**Values of ionisation energy and minimum direct gap for films with (100) faces**

The 15 films with (100) faces below are listed with their ionisation energy and minimum direct gap, computed by LDA in Quantum ESPRESSO. Structures: relaxed with PBE prior to these calculations.

| crystal | crystal structure | film | ionisation energy (eV) | minimum direct gap (eV) |
|---|---|---|---|---|
| MgF2(100) | – | 9 Å, F at the surface | 9.84 | 6.27 |
| Si2CN4(100) | Aea2 | 13.8 Å | 6.86 | 3.67 |
| ScAlO3(100) | C2/m | 10.6 Å | 7.67 | 3.46 |
| GaPO4(100) | I-4 | 10.0 Å | 8.71 | 3.02 |
| Mg2ClF3(100) | – | 9 Å, Cl at the surface | 7.42 | 2.99 |
| Al2BN3(100) | Cmc2_1 | 13.4 Å | 5.25 | 2.91 |
| CaTa2O6(100) | P4_2/mnm | 9.8 Å | 7.85 | 2.88 |
| LiBeAs(100) | P4/nmm | 7.5 Å | 4.35 | 1.50 |
| Si4Ge(100) | C2/m | 11.3 Å, H-capped | 4.92 | 1.09 |
| Al2GaP2N(100) | I-4m2 | 7.3 Å | 5.18 | 0.77 |
| Sc2GeTe4(100) | I-4m2 | 8.9 Å | 5.05 | 0.66 |
| PdPtS2(100) | – | 9 Å, S at the surface | 5.73 | 0.40 |
| GaIn2Sb3(100) | I-4m2 | 9.2 Å | 4.74 | 0.40 |
| Al2CO(100) | Ima2 | 7.9 Å | 5.13 | 0.34 |
| LaSbTe(100) | P4/nmm | 8.8 Å | 4.68 | 0.21 |

MgF2(100) has the highest ionisation energy in the table, 9.84 eV. The lowest is that of LiBeAs(100), 4.35 eV. Crystals with a higher ionisation energy tend to have a larger minimum direct gap. An exception is Al2CO(100): its ionisation energy is higher than that of LiBeAs(100) (5.13 eV against 4.35 eV), yet its minimum direct gap is smaller (0.34 eV against 1.50 eV). The tendency also fails for PdPtS2(100) relative to Si4Ge(100). With a higher ionisation energy (5.73 eV against 4.92 eV), PdPtS2(100) has a minimum direct gap of 0.40 eV, which is smaller than the 1.09 eV of Si4Ge(100). Crystals that contain oxygen (4 in the table) average 7.34 eV in ionisation energy, against 5.82 eV for the others.